## Calculated maximum atomic spin moment and density of states near the Fermi level for point defects in crystals that contain nickel

Below you find the maximum atomic spin moment and density of states near the Fermi level of 7 point defects in crystals that contain nickel. None of these values were measured. They were calculated with optB88-vdW in VASP 6.6.1. Before these calculations, the structures were relaxed. The method used for that step was r2SCAN.

| crystal | crystal structure | defect | max. spin moment of an atom (μB) | DOS within 0.4 eV of the Fermi level (states/eV per atom) |
|---|---|---|---|---|
| Al2NiO4 | spinel | Zn-doped, cell of 56 atoms | 1.66 | 0.308 |
| CaNi3O4 | Pm-3n | Ni vacancy, cell of 31 atoms | 0.27 | 0.459 |
| Al4CoNi3 | P4/mmm | Au-doped, cell of 64 atoms | 0.53 | 0.495 |
| CoNiB | Ima2 | 25% Mn | 2.65 | 0.898 |
| MnZnNi6 | P4/mmm | Ni vacancy (site 2 of 2), cell of 31 atoms | 3.22 | 1.202 |
| Ni4PdPt2 | R3m | 25% Al | 0.66 | 1.262 |
| Ni | fcc | Re-doped, cell of 27 atoms | 0.58 | 1.558 |

Which crystal has the highest density of states near the Fermi level? The answer is Re-doped Ni, with 1.558 states/eV per atom. The lowest density of states near the Fermi level is found for Zn-doped Al2NiO4, with 0.308 states/eV per atom. Sorting the crystals by density of states near the Fermi level does not sort them by maximum atomic spin moment. No clear link between the two appears here.